For 12 films that contain carbon, the work function, surface energy and mean nearest-neighbour distance were calculated with PBE using VASP, and the results are given below.

```
crystal        crystal structure    film  work function (eV)  surface energy (J/m²)  mean nearest-neighbour distance (Å)
LuNi2B2C(100)             I4/mmm   8.7 Å               4.274                  2.241                                 1.83
HfSiC2(11-20)             P6_3mc   5.0 Å               3.667                  1.615                                 1.92
Re2C(10-10)             P6_3/mmc   5.0 Å               4.737                  3.040                                 2.05
TiNbCN(11-20)                R3m   6.2 Å               3.750                  2.811                                 2.05
HfTiC2(11-20)               R-3m   9.6 Å               3.574                  3.451                                 2.12
TaNbC(11-20)                P3m1   7.8 Å               3.498                  3.208                                 2.13
TiTaC2(110)               P4/mmm   4.4 Å               3.429                  1.775                                 2.15
Hf4CN3(010)                 C2/m   6.5 Å               3.456                  2.993                                 2.15
TiMoCS(11-20)              P-6m2   8.0 Å               4.654                  1.625                                 2.15
Hf3TiCN3(110)               P4mm   4.5 Å               2.761                  1.544                                 2.16
HfTiC(100)                  Cmmm  14.1 Å               3.435                  2.167                                 2.16
Zr2HfCN2(010)               Immm   6.9 Å               2.591                  1.466                                 2.23
```

Of all entries, Re2C(10-10) has the largest work function, 4.737 eV, and Zr2HfCN2(010) the smallest, 2.591 eV. In this table, the mean nearest-neighbour distance tends to fall as the work function rises.

Against this tendency, TiMoCS(11-20) combines a larger work function than HfSiC2(11-20) (4.654 eV against 3.667 eV) with a mean nearest-neighbour distance that is larger (2.15 Å against 1.92 Å). A further exception is Re2C(10-10), which has a larger work function than LuNi2B2C(100) (4.737 eV against 4.274 eV) but a larger mean nearest-neighbour distance (2.05 Å against 1.83 Å).